**Computed band gap, density and volume per atom for crystals of space group P4/nmm that contain tellurium**

We calculated the band gap, density and volume per atom of 14 crystals of space group P4/nmm that contain tellurium. The calculations used r2SCAN and were run in VASP 6.6.1.

```
crystal     band gap (eV)  density (g/cm³)  volume per atom (Å³)
LaCuTeO              1.51             7.03                20.438
Th2SiGeTe2           0.00             8.35                27.175
ThAsTe               0.00             8.69                27.669
ThBiTe               0.00             9.98                31.543
ThPTe                0.00             8.12                26.639
LaTeCl               0.98             5.81                28.768
ThSbTe               0.00             8.80                30.282
BaCuTe2              0.00             6.09                31.090
SnPbTe2              0.56             7.20                33.514
BaLiTeF              3.06             4.88                24.746
Pb2TeS               0.55             7.69                30.971
SnPbTeSe             0.18             7.14                30.949
ZrTeO                0.90             6.29                20.666
Cd2TeSe              0.00             6.96                25.747
```

At the top of the range in density is ThBiTe, with 9.98 g/cm³. At the bottom is BaLiTeF, with 4.88 g/cm³. The density and the band gap tend to move in opposite directions. A higher density usually comes with a smaller band gap. An exception to the trend: SnPbTe2 has a higher density than BaCuTe2 (7.20 g/cm³ against 6.09 g/cm³), but a larger band gap (0.56 eV against 0.00 eV). LaCuTeO and SnPbTeSe are close in density, at 7.03 g/cm³ and 7.14 g/cm³. In band gap they are far apart, at 1.51 eV and 0.18 eV. Of the crystals in the table, 5 contain thorium. They average 8.79 g/cm³ in density. The remaining crystals average 6.57 g/cm³. Some of these crystals exist only on paper. The calculations do not show whether all of them can be made.